# Results for crystals that contain lithium: formation energy, band gap and mean nearest-neighbour distance

The following 16 crystals that contain lithium were calculated with r2SCAN in the unnamed plane-wave code, and the table gives their formation energy, band gap and mean nearest-neighbour distance. The mean atomic mass is not a calculated quantity. It follows directly from the chemical formula.

```
crystal         structure  formation energy (eV/atom)  band gap (eV)  mean atomic mass (u)  mean nearest-neighbour distance (Å)
K3Li3Bi2            P-6m2                       -0.40            0.6                    70                               3.2289
LiY3Mg3Ag2           Amm2                       -0.07            0.0                    62                               2.9196
Li2YSbTe3Se            Pm                       -1.11            1.1                    86                               2.8199
LiMgBi       half-Heusler                       -0.32            0.0                    80                               2.8171
LiInTe2               R3m                       -0.72            0.4                    94                               2.7350
LiAuSe           P6_3/mmc                       -0.55            0.0                    94                               2.7272
LiCd2P2            I4/mmm                       -0.05            0.0                    59                               2.7032
K5Li3O4             P-43m                       -1.13            2.6                    23                               2.5485
Na2LiTaSe3S            Cm                       -1.20            3.1                    63                               2.4843
Li2HgSiSe4           Aem2                       -0.84            2.1                    70                               2.3850
LiAgO                 R3m                       -0.89            0.0                    44                               2.0850
LiNb2O5              Cmmm                       -2.64            0.0                    34                               2.0677
KNaLi6Pb2O8            P1                       -1.67            2.0                    36                               2.0166
LiScO2           P4_12_12                       -3.08            4.9                    21                               1.9591
LiWAsO6              Imma                       -1.85            2.9                    40                               1.9018
Li4SeSO8              P-1                       -1.80            5.3                    19                               1.6627
```

Crystals with a larger band gap tend to have a lower formation energy, though not in every case. A counterexample is Li2HgSiSe4 against LiNb2O5: its band gap is larger (2.1 eV against 0.0 eV), but its formation energy of -0.84 eV/atom is higher than the -2.64 eV/atom of LiNb2O5. The mean band gap is 2.5 eV over the 7 crystals that contain oxygen and 0.8 eV over all other entries.